Data for films that contain aluminium: calculated surface energy and mean nearest-neighbour distance

This table collects calculated surface energy and mean nearest-neighbour distance for 15 films that contain aluminium. The method throughout is SevenNet-l3i5, and the program is SevenNet 0.13.0.

```
crystal           crystal structure    film  surface energy (J/m²)  mean nearest-neighbour distance (Å)
AlBAs2(11-20)                   R3m   3.7 Å                    0.4                                 2.13
AlInCu2O4(10-10)              P-3m1  10.8 Å                    0.4                                 1.90
AlFeF5(100)                    Immm   3.6 Å                    0.4                                 1.81
AlSb(110)               zinc blende  17.6 Å                    0.5                                 2.68
Al3Ga2(010)                    C2/m  10.3 Å                    0.5                                 2.76
Al3Rh(111)               Cu3Au type  11.1 Å                    0.6                                 2.62
AlGa2In3P6(100)                  C2   6.0 Å                    0.7                                 2.41
LaAlO3(100)                  I4/mcm  10.8 Å                    1.2                                 1.98
Al2NiPt(110)                 P4/mmm   6.3 Å                    1.3                                 2.52
Al2O3(001)                     C2/m  11.0 Å                    1.4                                 1.78
TiAl(110)                    P4/mmm  10.0 Å                    1.5                                 2.82
HfAlPd(110)            half-Heusler   4.3 Å                    1.5                                 2.61
ZrAlCu2(110)                Heusler   6.6 Å                    1.6                                 2.64
Ti4Al2CN(10-10)               P-3m1   7.8 Å                    2.0                                 2.23
Sc2AlN3(001)                   Immm   9.2 Å                    2.1                                 2.06
```

Knowing the surface energy of a crystal here tells one little about its mean nearest-neighbour distance.